# Crystals of space group C222 compared by lattice parameter c and volume per atom

For this exercise we calculated the lattice parameter c and volume per atom of 10 crystals of space group C222 with r2SCAN+rVV10, using the unnamed plane-wave code, and collected the results in the table.

| crystal | c (Å) | volume per atom (Å³) |
|---|---|---|
| ZrTi3O8 | 5.4198 | 12.1 |
| Ge2CO6 | 5.4805 | 12.9 |
| Sr2TiTaNi2As4 | 5.5785 | 20.2 |
| Si2GeO6 | 5.6437 | 14.4 |
| Si2SnO6 | 5.8511 | 16.0 |
| ZrSi2O6 | 5.9860 | 16.9 |
| TiGe2O6 | 6.0323 | 17.5 |
| Ge2SnO6 | 6.1151 | 18.1 |
| AuPdSn8 | 6.4934 | 24.3 |
| Mg2CdHg2Te5 | 6.5071 | 34.1 |

In most cases, the crystal with the larger volume per atom also has the larger lattice parameter c. Sr2TiTaNi2As4 and ZrSi2O6 go against this. The volume per atom is larger for Sr2TiTaNi2As4 (20.2 Å³) than for ZrSi2O6 (16.9 Å³), whereas the lattice parameter c of Sr2TiTaNi2As4, 5.5785 Å, is smaller than that of ZrSi2O6, 5.9860 Å. The volume per atom ranges from 12.1 Å³ for ZrTi3O8 to 34.1 Å³ for Mg2CdHg2Te5.